### Crystals of space group Fd-3m: density and volume per atom

Here are density and volume per atom for 15 crystals of space group Fd-3m. None of these are measured. They were calculated with PET-OMat-S in UPET 0.3.1. Mean atomic mass comes from the formula alone. No calculation is needed.

| crystal | density (g/cm³) | volume per atom (Å³) | mean atomic mass (u) |
|---|---|---|---|
| KAlO2 | 2.5 | 16.4 | 24.52 |
| MnO2 | 4.2 | 11.6 | 28.98 |
| GeO2 | 2.7 | 21.2 | 34.88 |
| RbAlO2 | 3.6 | 16.7 | 36.11 |
| Sc2Sn2O7 | 5.5 | 12.1 | 39.94 |
| NbVC2 | 6.8 | 10.2 | 41.97 |
| CsAlO2 | 4.6 | 17.3 | 47.97 |
| Rh3O4 | 7.4 | 12.0 | 53.25 |
| Ni | 8.6 | 11.3 | 58.69 |
| TiTaC2 | 9.8 | 10.7 | 63.21 |
| Nb2C | 7.6 | 14.4 | 65.94 |
| TiTe2 | 6.0 | 27.7 | 101.02 |
| Pt3S4 | 9.3 | 18.2 | 101.93 |
| LiPb | 6.9 | 25.7 | 107.07 |
| SnTe2 | 6.2 | 33.2 | 124.64 |

There is a tendency here. A higher mean atomic mass mostly means a higher density. SnTe2 and Ni are one exception. The mean atomic mass of SnTe2 is higher (124.64 u against 58.69 u). But its density is lower (6.2 g/cm³ against 8.6 g/cm³). SnTe2 has the heavier atoms, yet it is the less dense of the two. Its atoms simply need more room, with 33.2 Å³ each against 11.3 Å³ in Ni. Since density is mean atomic mass over volume per atom, nothing else is needed to explain it. Going down a group gives this series: KAlO2 2.5 g/cm³, RbAlO2 3.6 g/cm³, CsAlO2 4.6 g/cm³. Each step increases the density. 7 crystals here contain oxygen. Their mean density is 4.4 g/cm³. For the others, it is 7.7 g/cm³.